The distance to the site's neighbours and change in volume per atom of 16 point defects in crystals that contain nitrogen were computed with CHGNet 0.3.0 in the chgnet package. The table collects the results.

```
crystal   crystal structure                                                              defect  mean distance to neighbours (Å)  change in volume (%)
Si5GeN8                  Cc                                           B-doped, cell of 28 atoms                            1.607                 -2.29
LiMoN2                   Cm                     25% Ru, +2% biaxial strain in the (10-10) plane                            2.102                 -0.55
ZnSiN2                  R3m  Cu-doped, −1% biaxial strain in the (0001) plane, cell of 28 atoms                            1.998                 -0.13
ZrHfTiN3               Imm2                                           O-doped, cell of 30 atoms                            2.312                  0.15
InAlN2                 P3m1                                                            16.7% Cd                            2.236                  0.19
TaNbN2                P-3m1                                                             16.7% O                            2.404                  0.85
TiPN3                  Amm2                                          Sb-doped, cell of 30 atoms                            2.044                  0.99
Sc4AlN5                Immm                                                               20% O                            2.278                  1.43
Al2InPN2               P3m1                                                               25% C                            2.091                  1.70
WMo3N4                P-3m1                                          Bi-doped, cell of 32 atoms                            2.377                  1.88
Mg3BN3             P6_3/mmc                                          Ga-doped, cell of 56 atoms                            1.762                  1.91
Ta3CN2                 Amm2                                                            5.56% Bi                            2.394                  2.11
Ga5InN6                P3m1                                                             16.7% C                            1.985                  2.35
LiGe2N3              Cmc2_1                                          In-doped, cell of 36 atoms                            2.131                  2.55
SiGeN2O                P2_1                                                             12.5% S                            2.263                  3.16
B6PN5                    R3                                           O-doped, cell of 48 atoms                            1.736                  4.02
```

The distance to the site's neighbours is largest for TaNbN2 with 16.7% O and smallest for B-doped Si5GeN8. The distance to the site's neighbours and the change in volume per atom show no clear relation in this table. The distance to the site's neighbours of InAlN2 with 16.7% Cd (2.236 Å) is close to that of SiGeN2O with 12.5% S (2.263 Å). The change in volume per atom, however, is 0.19 % for InAlN2 with 16.7% Cd and 3.16 % for SiGeN2O with 12.5% S.